For 6 crystals of space group R3c I computed effective hole mass and band gap at the AM05 level in VASP 6.6.1. The table gives the values. For the structures, I used those obtained earlier by relaxation with r2SCAN.

```
crystal  hole mass (mₑ)  band gap (eV)
LiNbO3             1.80           3.47
Au3PS3             1.16           1.68
ScAlO3             1.11           4.68
Ag3AsO3            1.06           1.77
Cu3PS3             0.62           1.16
Ag3PS3             0.59           1.20
```

On the whole, a larger band gap goes with a larger effective hole mass in this table. ScAlO3 and LiNbO3 are an exception. ScAlO3 has the larger band gap (4.68 eV against 3.47 eV). Yet its effective hole mass is smaller, at 1.11 mₑ against 1.80 mₑ. The mean band gap is 1.35 eV for the 3 crystals that contain sulfur and 3.31 eV for those that do not.